## Data brief: surface energy and mean nearest-neighbour distance of films that contain titanium

The surface energy and mean nearest-neighbour distance of 8 films that contain titanium were computed at the PBE level with the unnamed code. The table below gives the results.

| crystal | crystal structure | film | surface energy (J/m²) | mean nearest-neighbour distance (Å) |
|---|---|---|---|---|
| TiReSi(10-10) | P-62m | 7.9 Å | 2.7 | 2.4974 |
| Ti2O(10-10) | CdI2 type | 7.7 Å | 2.6 | 2.0609 |
| ZrTiN2(11-20) | R-3m | 7.8 Å | 2.5 | 2.0934 |
| Ti5Nb(010) | Cm | 8.5 Å | 1.9 | 2.7413 |
| TiAl4W(010) | Amm2 | 3.9 Å | 1.8 | 2.6671 |
| MgTiO3(0001) | R-3 | 18.7 Å | 1.8 | 1.8864 |
| HfTiSi4(001) | C2/m | 21.7 Å | 1.5 | 2.5152 |
| LiTiO2(100) | I4_1/amd | 10.2 Å | 0.9 | 1.9947 |

The surface energy and the mean nearest-neighbour distance showed no evident connection across these crystals.